## Values of change in volume per atom and distance to the site's neighbours for indium-doped crystals

Below are 14 indium-doped crystals with their change in volume per atom and distance to the site's neighbours. All values were calculated with CHGNet 0.3.0 using the chgnet package.

| crystal | crystal structure | defect | change in volume (%) | mean distance to neighbours (Å) |
|---|---|---|---|---|
| Mg3BN3 | P6_3/mmc | In-doped, cell of 56 atoms | 3.0 | 1.9680 |
| SiGeN2O | Cm | In-doped, cell of 30 atoms | 5.6 | 2.0755 |
| LiOsO3 | R-3c | In-doped, cell of 40 atoms | 2.6 | 2.0861 |
| Si3N4 | I-43d | In-doped, cell of 28 atoms | 5.1 | 2.0924 |
| ZrNiF6 | Fm-3m | In-doped, cell of 32 atoms | −0.6 | 2.1062 |
| CoF2 | P4_2/mnm | In-doped, −1.6% biaxial strain in the (001) plane, cell of 24 atoms | 2.8 | 2.1213 |
| ZnSiN2 | R3m | In-doped, −1% biaxial strain in the (0001) plane, cell of 28 atoms | 1.7 | 2.1247 |
| YF3 | ReO3 type | In-doped, cell of 32 atoms | −2.1 | 2.1415 |
| FeBO3 | R-3c | In-doped, cell of 40 atoms | 2.1 | 2.1822 |
| CdH2O2 | Cm | In-doped, cell of 30 atoms | 0.5 | 2.2220 |
| Al2GaAs3 | Imm2 | In-doped, cell of 30 atoms | 1.4 | 2.6597 |
| Ga2CdTe4 | I-4 | In-doped, cell of 35 atoms | −0.1 | 2.8672 |
| Cd3Hg2Te3Se2 | R3m | In-doped, cell of 30 atoms | 0.2 | 2.8699 |
| PbTe | rock salt | In-doped, cell of 32 atoms | −0.8 | 3.1654 |

In-doped PbTe comes out on top for distance to the site's neighbours with 3.1654 Å, while In-doped Mg3BN3 sits at the bottom with 1.9680 Å. On the whole, a larger change in volume per atom goes along with a smaller distance to the site's neighbours in this table. In-doped FeBO3 and In-doped ZrNiF6 go against the trend. With 2.1 % against −0.6 %, In-doped FeBO3 has the larger change in volume per atom, yet its distance to the site's neighbours of 2.1822 Å is larger than the 2.1062 Å of In-doped ZrNiF6. The mean distance to the site's neighbours is 2.9675 Å across the 3 crystals that contain tellurium, compared with 2.1618 Å across the others.